The formation energy and density in the following table are calculated values. They were obtained with PBE in Quantum ESPRESSO for 19 crystals of space group P-6m2.

| crystal | formation energy (eV/atom) | density (g/cm³) |
|---|---|---|
| Zr2Pb2P3Cl3 | −0.6585 | 5.739 |
| CoCuAg2 | 0.2994 | 9.493 |
| W2MoN3 | −0.1797 | 13.563 |
| W2MoC3 | −0.1973 | 13.192 |
| TiNb3N4 | −1.2328 | 7.449 |
| In3Au8Bi | −0.0252 | 14.296 |
| ZrHfCN | −1.2245 | 9.891 |
| LaAgAu | −0.5778 | 9.872 |
| Be3InAs2P | −0.0296 | 4.421 |
| Sc2Te2Se | −1.1937 | 4.574 |
| Cu6AgPt | −0.0312 | 10.849 |
| Sc2AlBi3 | −0.2874 | 7.409 |
| AlGa3 | 0.0406 | 5.342 |
| CuRu3 | 0.1105 | 11.272 |
| ZnGeN2 | 0.3759 | 5.990 |
| Sn2TeSe | −0.2972 | 6.004 |
| Mg2Zn2AgAu | −0.2703 | 7.636 |
| Mg2In3Ag3 | −0.0856 | 7.113 |
| LiInO2 | −1.6269 | 5.020 |

Of all crystals in the table, In3Au8Bi has the highest density (14.296 g/cm³), and Be3InAs2P has the lowest density (4.421 g/cm³). In this table, the formation energy and the density show no clear relation.